**Calculated work function, mean nearest-neighbour distance and band gap for films that contain oxygen**

Below you find the work function, mean nearest-neighbour distance and band gap of 19 films that contain oxygen. None of these values were measured. They were calculated with PBEsol in GPAW 26.7.0.

```
crystal,crystal structure,film,work function (eV),mean nearest-neighbour distance (Å),band gap (eV)
Ir2SiO6(001),–,"10 Å, Si at the surface",6.7,1.80,0.0
GeO2(001),I4_1/amd,13.7 Å,6.7,1.89,0.0
IrO2(100),rutile,6.7 Å,6.2,1.94,0.0
CrO2(100),P4_2/mnm,11.0 Å,6.0,1.84,0.0
VO2(100),rutile,9.1 Å,5.7,1.83,0.0
RuO2(100),rutile,6.7 Å,5.7,1.90,0.0
Hf3Sn3S2O10(010),–,"10 Å, S at the surface",5.4,2.09,0.0
NbWO4(010),Cmmm,3.5 Å,5.1,1.96,0.0
ZnO(110),rock salt,4.5 Å,5.0,2.08,0.0
CdO(110),rock salt,8.3 Å,4.9,2.28,0.0
AlIn2Cu3SeO5(100),–,"14 Å, Se at the surface",4.7,1.94,0.0
Pt2GeCO2(010),Pc,16.2 Å,4.6,1.69,0.0
ZrHfS2O2(010),–,"7 Å, S at the surface",4.4,2.18,0.0
CsO2(001),I4/mmm,14.3 Å,4.1,1.84,0.0
Ca5Ge2C3O5(100),–,"9 Å, Ge at the surface",4.0,1.77,0.0
TiO(11-20),–,"8 Å, Ti at the surface",3.8,2.07,0.0
Ti2SO(010),Imm2,6.1 Å,3.5,2.08,0.0
Ti2CO(11-20),R-3m,9.0 Å,3.3,2.06,0.0
CaCO(100),I4mm,7.2 Å,2.8,1.64,0.0
```

Sorting the crystals by work function does not sort them by mean nearest-neighbour distance. No clear link between the two appears here. Which crystal has the largest mean nearest-neighbour distance? The answer is CdO(110), with 2.28 Å. The smallest mean nearest-neighbour distance is found for CaCO(100), with 1.64 Å.